### Crystals of four elements: formation energy, volume per atom, band gap and density

Here are calculated values for 18 crystals of four elements, covering formation energy, volume per atom, band gap and density, obtained with LAK using VASP.

```
crystal	formation energy (eV/atom)	volume per atom (Å³)	band gap (eV)	density (g/cm³)
Al3InAs2P2 (Pm)	-0.6010	23.5	2.2	3.599
KScZr2O6 (Amm2)	-3.3799	14.4	4.0	4.170
AlIn2AsP2 (P3m1)	-0.5017	25.6	1.3	4.251
MgZnTeSe (Pmm2)	-0.9422	28.6	2.1	4.295
BaCdC2O6 (R-3m)	-2.0389	14.0	3.5	4.395
Li8Al3GaRh4 (P-43m)	-0.4917	13.6	0.0	4.713
BaSnB2O6 (R-3)	-2.6958	13.1	4.7	4.741
Ba2ZrTiO6 (Fm-3m)	-3.5620	14.1	2.9	5.988
SiGeSn2O8 (Imm2)	-2.0862	10.5	2.7	6.141
SrTi2PbO6 (P4/mmm)	-3.0806	12.4	2.4	6.521
BaTi2PbO6 (Pmm2)	-3.0483	13.6	2.6	6.531
ZrHfSn2O6 (P4/mmm)	-2.6279	14.4	2.3	6.932
LuScIn2N4 (Cm)	-0.9717	12.9	1.9	8.149
AlWCN (P3m1)	-0.3012	12.0	0.0	8.189
ZrSnPb2O6 (P4/mmm)	-2.2434	14.4	2.9	8.308
NiRuSiGe (P4mm)	-0.1724	12.9	0.0	8.404
KHf2BiO6 (I-42m)	-2.9657	13.7	2.8	8.512
ScTaPb2O6 (Amm2)	-2.7318	14.3	3.5	8.566
```

There is a general tendency for the band gap to be smaller where the formation energy is higher, with some exceptions. This does not hold for BaCdC2O6 and SrTi2PbO6: the formation energy of BaCdC2O6 is higher (-2.0389 eV/atom compared with -3.0806 eV/atom), but its band gap is larger, 3.5 eV against 2.4 eV. A further case that does not fit is BaSnB2O6 compared with Ba2ZrTiO6: even with the higher formation energy of the two, -2.6958 eV/atom against -3.5620 eV/atom, BaSnB2O6 shows a larger band gap of 4.7 eV, while Ba2ZrTiO6 sits at 2.9 eV. Averaged over the 11 entries that contain oxygen, the band gap is 3.1 eV, while the remaining crystals average 1.1 eV.